## Density of states near the Fermi level and formation energy of crystals of space group I4/mmm

Calculations with r2SCAN in the unnamed plane-wave code gave the density of states near the Fermi level and formation energy of 19 crystals of space group I4/mmm shown in the table.

```
crystal   DOS within 0.2 eV of the Fermi level (states/eV per atom)  formation energy (eV/atom)
TaGe3                                                         0.644                       0.367
Zn2Ge2Pb                                                      0.264                       0.149
InCuAg2                                                       0.291                       0.028
Al4Ag                                                         0.305                       0.000
TaNb6                                                         1.473                      -0.001
WMo8                                                          0.544                      -0.003
V7Fe                                                          1.074                      -0.039
W2Si3                                                         0.537                      -0.063
LiAu2Sb2                                                      0.232                      -0.080
Ta2CuRu                                                       0.665                      -0.092
Nb2Mo3                                                        0.526                      -0.132
V4Pd5                                                         1.081                      -0.186
TiGa2                                                         0.578                      -0.220
ZrPd7As2                                                      0.410                      -0.575
SrPd2Ge2                                                      0.521                      -0.735
TaNb4N5                                                       0.459                      -1.112
La4InTe3                                                      0.398                      -1.563
Zr3CN2                                                        0.261                      -1.692
HfTi3N4                                                       0.409                      -1.910
```

Density of states near the Fermi level and formation energy show no clear relation in this table. With density of states near the Fermi level values of 0.264 states/eV per atom and 0.261 states/eV per atom, Zn2Ge2Pb and Zr3CN2 are close in density of states near the Fermi level. Their formation energy differs clearly: 0.149 eV/atom against -1.692 eV/atom.